Mean nearest-neighbour distance and surface energy computed for a set of films that contain cadmium

Computed values of the mean nearest-neighbour distance and surface energy are given for 8 films that contain cadmium. We used PET-OMat-S within UPET.

| crystal | crystal structure | film | mean nearest-neighbour distance (Å) | surface energy (J/m²) |
|---|---|---|---|---|
| HgCdTe2(110) | Pmc2_1 | 8.0 Å | 2.80 | 0.119 |
| Cs2CdCl4(100) | I4/mmm | 10.8 Å | 2.88 | 0.123 |
| MgZn3CdSe5(100) | Imm2 | 4.1 Å | 2.44 | 0.250 |
| Zn4CdSe5(11-20) | R3m | 8.1 Å | 2.46 | 0.260 |
| Cd2SnTe3(100) | I4/mmm | 6.6 Å | 3.01 | 0.350 |
| ZnCdO2(11-20) | R3m | 3.4 Å | 1.92 | 0.525 |
| CdTiO3(10-11) | R-3 | 4.3 Å | 1.90 | 0.829 |
| ZrCd2(110) | I4/mmm | 4.4 Å | 3.03 | 1.004 |

We find no clear trend between the mean nearest-neighbour distance and the surface energy. Cd2SnTe3(100) and ZrCd2(110) have nearly the same mean nearest-neighbour distance, at 3.01 Å and 3.03 Å. Their surface energies differ clearly, at 0.350 J/m² and 1.004 J/m².